### Calculated minimum direct gap and elastic constant C12 for crystals that contain zirconium

We take 10 crystals that contain zirconium and compare their minimum direct gap and elastic constant C12, calculated with PBE using the unnamed plane-wave code.

\begin{tabular}{lrrr}
\hline
crystal & structure & minimum direct gap (eV) & C12 (GPa) \\
\hline
ZrZnF6 & Fm-3m & 6.41 & 37.45 \\
ZrHfSi2O8 & I-4m2 & 4.99 & 59.52 \\
Sr2ZrHfO6 & P4/mmm & 3.73 & 72.94 \\
SrZrO3 & cubic perovskite & 3.64 & 73.52 \\
Ba2ZrHfO6 & P4/mmm & 3.47 & 78.91 \\
Ba3Zr2O7 & I4/mmm & 3.28 & 61.39 \\
KLaZr2O6 & Fm-3m & 2.46 & 77.94 \\
Zr3Si3N8 & P-6 & 2.13 & 134.87 \\
ZrPtSi & half-Heusler & 1.88 & 122.14 \\
ZrSiC2 & P6\_3mc & 0.70 & 86.27 \\
\hline
\end{tabular}

The minimum direct gap spans from ZrSiC2, at 0.70 eV, to ZrZnF6, at 6.41 eV. Crystals with a larger minimum direct gap tend to have a lower elastic constant C12, though not in every case. Compare SrZrO3 and Ba3Zr2O7. The minimum direct gap of SrZrO3 is larger (3.64 eV against 3.28 eV), but its elastic constant C12 is higher (73.52 GPa against 61.39 GPa). The 4 crystals that contain silicon have a mean minimum direct gap of 2.42 eV. For the others it is 3.83 eV.

One limit of these calculations is that they do not show whether the crystals can be made. Some of them are purely on paper.